# Point defects in crystals that contain aluminium: substitution energy and maximum gap near the Fermi level

For 10 point defects in crystals that contain aluminium we computed the substitution energy and maximum gap near the Fermi level at the PBEsol level in VASP. The results are given in the following table.

| crystal | crystal structure | defect | substitution energy (eV) | max. gap near the Fermi level (eV) |
|---|---|---|---|---|
| AlInAsP | P3m1 | Si-doped, cell of 36 atoms | 1.5 | 0.23 |
| Al2SbP | P-4m2 | Si-doped, cell of 32 atoms | 1.0 | 0.33 |
| Al4GaInAs6 | C222 | Sn-doped, cell of 24 atoms | 2.0 | 0.47 |
| Al2Ga3As5 | R3m | P-doped, cell of 40 atoms | -0.1 | 0.85 |
| AlCuGeSe4 | I-4 | Hg-doped, cell of 35 atoms | 2.2 | 0.89 |
| AlP | zinc blende | Si-doped, cell of 32 atoms | 1.6 | 1.41 |
| AlGaIn2O6 | Cm | Zn-doped, cell of 30 atoms | 1.6 | 1.72 |
| AlGa2N3 | Cmc2_1 | Ge-doped, cell of 24 atoms | 4.2 | 2.15 |
| Al2CdS4 | I-4 | Si-doped, cell of 35 atoms | 2.8 | 2.56 |
| BaAl2Si2O8 | P-3 | Ge-doped, cell of 39 atoms | 3.7 | 4.72 |

Looking at the maximum gap near the Fermi level, Ge-doped BaAl2Si2O8 comes out on top with 4.72 eV, and Si-doped AlInAsP comes last with 0.23 eV. As a rule of thumb for this table, the higher the substitution energy, the larger the maximum gap near the Fermi level, although the trend is not strict. One exception is Si-doped AlInAsP compared with P-doped Al2Ga3As5: Si-doped AlInAsP has the higher substitution energy of the two (1.5 eV against -0.1 eV), yet its maximum gap near the Fermi level is smaller (0.23 eV against 0.85 eV). On average, the maximum gap near the Fermi level is 0.52 eV for the 3 crystals that contain arsenic and 1.97 eV for all others. These are neutral defects, and the energies refer to exchange of atoms with the pure elements.